SIESTA calculations at the LDA level supplied the effective hole mass, effective electron mass and mean nearest-neighbour distance of the 7 crystals that contain cadmium collected here. Unlike the other columns, the mean atomic mass comes straight from the formula rather than from the calculations.

\begin{tabular}{lrrrr}
\hline
crystal & hole mass (mₑ) & mean atomic mass (u) & electron mass (mₑ) & mean nearest-neighbour distance (Å) \\
\hline
Cd4Pb2SeS5 (P3m1) & 1.11 & 92 & 0.793 & 2.5853 \\
MgCdF4 (P4/mmm) & 1.98 & 35 & 0.436 & 2.1792 \\
CdPbTe2 (R3m) & 0.41 & 144 & 0.407 & 2.8477 \\
Mg2CdSe2S (Cmc2\_1) & 0.47 & 59 & 0.173 & 2.4874 \\
MgCdTe2 (P3m1) & 0.29 & 98 & 0.109 & 2.7804 \\
Cd6TeSe5 (R3) & 0.15 & 100 & 0.053 & 2.6251 \\
Cd4TeSe3 (P-43m) & 0.12 & 102 & 0.044 & 2.6229 \\
\hline
\end{tabular}

Cd4TeSe3 has the smallest effective electron mass in the set, 0.044 mₑ, while that of Cd4Pb2SeS5 is the largest, at 0.793 mₑ. Where the effective hole mass is larger, the effective electron mass is usually larger too. One pair that goes against it is MgCdF4 and Cd4Pb2SeS5. Although MgCdF4 has the larger effective hole mass, 1.98 mₑ compared with 1.11 mₑ, its effective electron mass of 0.436 mₑ is smaller than the 0.793 mₑ of Cd4Pb2SeS5.